This table holds 13 films that contain nitrogen. Each row gives the ionisation energy, minimum direct gap and electron affinity, calculated with HSE06 in VASP 6.6.1. All structures are first relaxed with LDA. Only then do we compute the values.

```json
[
  {"crystal": "ScAlN2(11-20)", "crystal structure": "P-6m2", "film": "3.5 Å", "ionisation energy (eV)": 4.276, "minimum direct gap (eV)": 2.18, "electron affinity (eV)": 2.1},
  {"crystal": "InN(10-10)", "crystal structure": "wurtzite", "film": "12.2 Å", "ionisation energy (eV)": 5.582, "minimum direct gap (eV)": 0.93, "electron affinity (eV)": 4.6},
  {"crystal": "KNO3(010)", "crystal structure": "Pnma", "film": "10.6 Å", "ionisation energy (eV)": 7.549, "minimum direct gap (eV)": 4.48, "electron affinity (eV)": 3.1},
  {"crystal": "CuAsN2(110)", "crystal structure": "I-42d", "film": "9.6 Å", "ionisation energy (eV)": 5.818, "minimum direct gap (eV)": 0.69, "electron affinity (eV)": 5.3},
  {"crystal": "Sc2AlN3(001)", "crystal structure": "Cmcm", "film": "8.7 Å", "ionisation energy (eV)": 4.133, "minimum direct gap (eV)": 1.80, "electron affinity (eV)": 2.3},
  {"crystal": "AlGaPN(11-20)", "crystal structure": "P3m1", "film": "8.6 Å", "ionisation energy (eV)": 5.303, "minimum direct gap (eV)": 2.08, "electron affinity (eV)": 3.2},
  {"crystal": "Os2P2NCl(010)", "crystal structure": "Pc", "film": "5.6 Å", "ionisation energy (eV)": 5.431, "minimum direct gap (eV)": 1.25, "electron affinity (eV)": 4.7},
  {"crystal": "YScAlN3(11-20)", "crystal structure": "P3m1", "film": "9.5 Å", "ionisation energy (eV)": 3.701, "minimum direct gap (eV)": 2.13, "electron affinity (eV)": 1.7},
  {"crystal": "Sc2InN3(11-20)", "crystal structure": "P3m1", "film": "6.9 Å", "ionisation energy (eV)": 4.681, "minimum direct gap (eV)": 2.30, "electron affinity (eV)": 2.4},
  {"crystal": "InAlN2(110)", "crystal structure": "I-42d", "film": "8.2 Å", "ionisation energy (eV)": 5.926, "minimum direct gap (eV)": 2.23, "electron affinity (eV)": 3.8},
  {"crystal": "ScInN2(110)", "crystal structure": "P4/mmm", "film": "9.0 Å", "ionisation energy (eV)": 4.204, "minimum direct gap (eV)": 1.75, "electron affinity (eV)": 3.1},
  {"crystal": "LuYN2(110)", "crystal structure": "P4/mmm", "film": "9.5 Å", "ionisation energy (eV)": 3.715, "minimum direct gap (eV)": 1.14, "electron affinity (eV)": 2.6},
  {"crystal": "Al2PN(11-20)", "crystal structure": "P3m1", "film": "6.9 Å", "ionisation energy (eV)": 5.739, "minimum direct gap (eV)": 2.48, "electron affinity (eV)": 3.3}
]
```

YScAlN3(11-20) shows the smallest electron affinity, 1.7 eV. CuAsN2(110) shows the largest, 5.3 eV. The table shows a trend. The electron affinity is usually larger in crystals whose ionisation energy is higher. An exception is KNO3(010) against Os2P2NCl(010): KNO3(010) has the higher ionisation energy of the two (7.549 eV against 5.431 eV), yet its electron affinity of 3.1 eV is smaller than that of Os2P2NCl(010) (4.7 eV). The mean electron affinity is 2.3 eV for the 5 crystals that contain scandium and 3.8 eV for all others. CuAsN2(110) and Al2PN(11-20) match closely in ionisation energy, at 5.818 eV and 5.739 eV. In electron affinity they differ clearly, with 5.3 eV and 3.3 eV.